For 12 crystals of space group Cmmm that contain palladium we calculated the mean nearest-neighbour distance and degree of spin polarisation near the Fermi level with PBE, using VASP 6.6.1. The results are collected in the table below.

| crystal | mean nearest-neighbour distance (Å) | degree of spin polarisation (%) |
|---|---|---|
| Fe4Co3Pd | 2.4743 | 71.0 |
| Fe3Pd | 2.4874 | 52.8 |
| CoNiPdPt | 2.5668 | 62.4 |
| CoNi2Pd | 2.5767 | 78.1 |
| Co3Pd | 2.5772 | 77.6 |
| CrNiPdPt | 2.5978 | 44.6 |
| FeNiPdPt | 2.6018 | 52.4 |
| Fe2CoPd | 2.6064 | 68.1 |
| CoNiPd2 | 2.6417 | 77.0 |
| Co2PdPt | 2.6580 | 70.3 |
| FeCoPd2 | 2.6755 | 70.6 |
| Fe4PdPt3 | 2.6908 | 46.1 |

Values of the degree of spin polarisation near the Fermi level range from 44.6 % for CrNiPdPt to 78.1 % for CoNi2Pd. The degree of spin polarisation near the Fermi level gives no useful indication of the mean nearest-neighbour distance for the crystals listed here. Of the crystals in the table, 8 contain cobalt. Their mean degree of spin polarisation near the Fermi level is 71.9 %, whereas the remaining crystals average 49.0 %.